Band gaps for a set of crystals that contain indium

For 13 crystals that contain indium I computed the band gaps with PBE0 in VASP, and the results are collected in the table below. The crystal structures were relaxed beforehand with PBEsol. The mean atomic mass is included for reference and follows from the formula, not from any calculation.

```
crystal       structure  mean atomic mass (u)  band gap (eV)
InSb           wurtzite                 118.3            1.0
AlGaIn2Sb4         Pmm2                 101.7            1.5
AlIn2SbP2          Imm2                  73.4            1.8
InP            wurtzite                  72.9            2.2
Al5InSb6           P3m1                  81.7            2.2
InCuW2O8             P2                  56.2            2.2
InP         zinc blende                  72.9            2.2
InAlN2             P3m1                  42.5            2.8
AlInP2            P-4m2                  50.9            3.0
InGaZnO4            R3m                  44.8            3.6
ScInO3             P3m1                  41.6            4.4
ScInO3              R3c                  41.6            5.1
ScAl2InO6         P-3m1                  31.0            5.4
```

Crystals with a higher mean atomic mass tend to have a smaller band gap, though the trend is not strict. One pair that goes against the trend is Al5InSb6 and AlIn2SbP2. The mean atomic mass is 81.7 u for Al5InSb6 and 73.4 u for AlIn2SbP2, while the band gap is 2.2 eV and 1.8 eV, so the band gap of Al5InSb6 is larger despite its higher mean atomic mass. Taking only the 3 crystals that contain scandium, the average band gap is 5.0 eV, compared with 2.2 eV for those that do not.